### Crystals that contain lanthanum: mean nearest-neighbour distance and density

Below you will find 10 crystals that contain lanthanum. Their mean nearest-neighbour distance and density were computed with PET-MAD-S 1.6 in UPET. We list the mean atomic mass for reference. It is obtained from the formula alone.

```
crystal            mean nearest-neighbour distance (Å)  mean atomic mass (u)  density (g/cm³)
CaLa (P4/mmm)                                    3.656                 89.49             3.82
LaI2 (fluorite)                                  3.379                130.90             5.49
KLaCd4 (F-43m)                                   3.211                104.61             6.54
LaAl6 (Pm-3m)                                    2.690                 42.97             2.25
LaGa3Cu (I-4m2)                                  2.665                 82.33             7.24
LaPd2Si2 (I4/mmm)                                2.620                 81.58             7.45
LaYO3 (Pnma)                                     2.281                 55.16             6.00
La2CrO6 (I-42m)                                  1.983                 47.31             5.02
LaCuO2 (R-3m)                                    1.957                 58.61             5.43
KLaC2O6 (Cm)                                     1.540                 29.80             3.69
```

If you compare pairs of crystals, the one with the larger mean nearest-neighbour distance mostly also has the higher mean atomic mass. Compare LaAl6 with LaCuO2: LaAl6 has a larger mean nearest-neighbour distance (2.690 Å versus 1.957 Å), and still its mean atomic mass of 42.97 u is lower than the 58.61 u of LaCuO2. The mean nearest-neighbour distance ranges from 1.540 Å for KLaC2O6 up to 3.656 Å for CaLa.